### Table of net spin moments per atom: crystals of space group P6/mmm

The table below lists the net spin moments per atom of 17 crystals of space group P6/mmm, as calculated with r2SCAN in VASP 6.6.1. Before these calculations, the structures were relaxed with PBEsol. The column for mean atomic mass is included for comparison. It is fixed by the formula rather than obtained from the calculations.

```
crystal	mean atomic mass (u)	net moment per atom (μB)
NaRu3Si2	63.7	0.395
ErSi2	74.5	0.923
Y3Ni13B2	58.4	0.095
FeNiSn2	88.0	0.606
Ni	58.7	0.695
MgGa6Co6	61.2	0.631
EuAg5	115.2	1.217
ZnCo	62.2	0.676
LuMn6Sn6	93.6	1.071
ScNi5	56.4	0.307
YRu3Pb2	134.4	0.288
LaCo5	72.3	1.233
FeSn	87.3	1.139
LaRu3Pb2	142.8	0.242
YCo5	63.9	1.294
CaMg9Fe2	30.9	0.358
YNi5	63.7	0.297
```

In this table, net spin moment per atom and mean atomic mass show no clear relation to each other.